Using UPET, PET-OMat-S calculations were carried out for 15 platinum vacancies. The table holds their calculated maximum shift of a host atom and outward shift of the neighbours.

\begin{tabular}{lrrrr}
\hline
crystal & crystal structure & defect & max. shift of a host atom (Å) & mean outward shift of neighbours (Å) \\
\hline
Pt3Te4Se2 & Cm & Pt vacancy (next to 1 Se and 5 Te), cell of 26 atoms & 0.3 & 0.076 \\
Pt2W & Immm & Pt vacancy, cell of 26 atoms & 0.1 & -0.037 \\
CdPt3 & Cu3Au type & Pt vacancy, cell of 31 atoms & 0.2 & -0.040 \\
Pt2Si & I4/mmm & Pt vacancy, cell of 23 atoms & 0.1 & -0.041 \\
FePt & R-3m & Pt vacancy, cell of 31 atoms & 0.0 & -0.046 \\
CaZrPt6 & P4/mmm & Pt vacancy (next to 8 Pt and 4 Zr), cell of 31 atoms & 0.1 & -0.048 \\
PtBi2 & Pa-3 & Pt vacancy, cell of 23 atoms & 0.2 & -0.056 \\
Pt & R-3m & Pt vacancy, +2.4\% biaxial strain in the (111) plane, cell of 26 atoms & 0.1 & -0.068 \\
Fe12PdPt3 & I4/mmm & Pt vacancy (site 1 of 2), cell of 31 atoms & 0.1 & -0.069 \\
Al3CuPt & P3m1 & Pt vacancy, +2\% biaxial strain in the (0001) plane, cell of 44 atoms & 0.2 & -0.073 \\
Al2PtRh & P4/mmm & Pt vacancy, −2.25\% biaxial strain in the (001) plane, cell of 31 atoms & 0.1 & -0.087 \\
GaHg2PtPb2 & R-3m & Pt vacancy, cell of 23 atoms & 0.9 & -0.088 \\
PdPt3Si4 & Pm & Pt vacancy (site 1 of 3), cell of 31 atoms & 0.2 & -0.099 \\
MnPtSb & half-Heusler & Pt vacancy, cell of 23 atoms & 0.1 & -0.119 \\
Fe6CoPt & P4/mmm & Pt vacancy, cell of 31 atoms & 0.1 & -0.143 \\
\hline
\end{tabular}

The outward shift of the neighbours was largest for the Pt vacancy in Pt3Te4Se2, with 0.076 Å, and smallest for the Pt vacancy in Fe6CoPt, with −0.143 Å. No clear relation between the outward shift of the neighbours and the maximum shift of a host atom appeared in this table. For the Pt vacancy in Al2PtRh the outward shift of the neighbours was −0.087 Å and the maximum shift of a host atom 0.1 Å. For the Pt vacancy in GaHg2PtPb2 the outward shift of the neighbours was close, at −0.088 Å, but the maximum shift of a host atom was 0.9 Å.